### Crystals that contain hafnium: computed effective hole mass, minimum direct gap and effective electron mass

The following effective hole mass, minimum direct gap and effective electron mass of 7 crystals that contain hafnium were calculated with SIESTA 5.4.2 at the PBE+U level. Before these calculations, all structures had been relaxed with PBE. The formula alone fixes the mean atomic mass, so this column is not a computed result.

\begin{tabular}{lrrrrr}
\hline
crystal & structure & hole mass (mₑ) & mean atomic mass (u) & minimum direct gap (eV) & electron mass (mₑ) \\
\hline
HfTi2Pb3O9 & P4mm & 0.58 & 69.32 & 2.848 & 1.024 \\
Zr2HfSiO8 & Cmm2 & 2.14 & 43.08 & 2.418 & 0.966 \\
HfTi2GeO8 & Imm2 & 1.94 & 39.57 & 1.708 & 0.798 \\
Zr2HfGeO8 & Imm2 & 1.89 & 46.80 & 1.961 & 0.625 \\
Sr2CaHf2O7 & I4mm & 1.36 & 57.02 & 3.847 & 0.509 \\
HfTiPb2O6 & P4mm & 0.57 & 73.68 & 2.817 & 0.322 \\
HfGeSn2O8 & Imm2 & 1.65 & 51.38 & 1.265 & 0.236 \\
\hline
\end{tabular}

Among these crystals, the largest effective hole mass belongs to Zr2HfSiO8 and the smallest effective hole mass to HfTiPb2O6. In general, the effective hole mass is smaller where the mean atomic mass is higher. Compare Zr2HfSiO8 with HfTi2GeO8: the mean atomic mass is 43.08 u against 39.57 u, while the effective hole mass is 2.14 mₑ against 1.94 mₑ, so the effective hole mass of Zr2HfSiO8 is larger despite its higher mean atomic mass.